## A table of elastic constant C44 and Debye temperature for crystals of three elements

Here we look at 13 crystals of three elements. For each one, MACE-MPA-0 calculations in MACE 0.3.16 gave the elastic constant C44 and Debye temperature shown in the table.

```json
[
  {"crystal": "CaLiBi (half-Heusler)", "C44 (GPa)": 13.43, "elastic Debye temperature (K)": 182.9},
  {"crystal": "InNiSb (half-Heusler)", "C44 (GPa)": 21.01, "elastic Debye temperature (K)": 229.0},
  {"crystal": "Co3Cu3Sn2 (R-3m)", "C44 (GPa)": 33.15, "elastic Debye temperature (K)": 267.3},
  {"crystal": "PdWGe (P-62m)", "C44 (GPa)": 113.25, "elastic Debye temperature (K)": 302.0},
  {"crystal": "Si3Pb3N8 (P-6)", "C44 (GPa)": 31.08, "elastic Debye temperature (K)": 306.7},
  {"crystal": "Cr3Fe3Sn2 (P-6m2)", "C44 (GPa)": 39.65, "elastic Debye temperature (K)": 347.2},
  {"crystal": "AlCo2Ag (P-6m2)", "C44 (GPa)": 40.00, "elastic Debye temperature (K)": 358.5},
  {"crystal": "NiPtRu2 (P4mm)", "C44 (GPa)": 148.43, "elastic Debye temperature (K)": 418.8},
  {"crystal": "CaCdO2 (P4/mmm)", "C44 (GPa)": 54.14, "elastic Debye temperature (K)": 439.4},
  {"crystal": "CoNiCu (I4mm)", "C44 (GPa)": 108.88, "elastic Debye temperature (K)": 440.7},
  {"crystal": "Ca2RuH6 (Fm-3m)", "C44 (GPa)": 38.09, "elastic Debye temperature (K)": 523.0},
  {"crystal": "ScCrO3 (R32)", "C44 (GPa)": 95.70, "elastic Debye temperature (K)": 665.8},
  {"crystal": "Zr2SiN4 (spinel)", "C44 (GPa)": 121.43, "elastic Debye temperature (K)": 682.6}
]
```

The Debye temperature ranges from 182.9 K for CaLiBi up to 682.6 K for Zr2SiN4. Compare the elastic constant C44 and Debye temperature columns: a higher elastic constant C44 tends to go with a higher Debye temperature. An exception is PdWGe: its elastic constant C44 is higher than that of Ca2RuH6 (113.25 GPa against 38.09 GPa), yet its Debye temperature is lower (302.0 K against 523.0 K).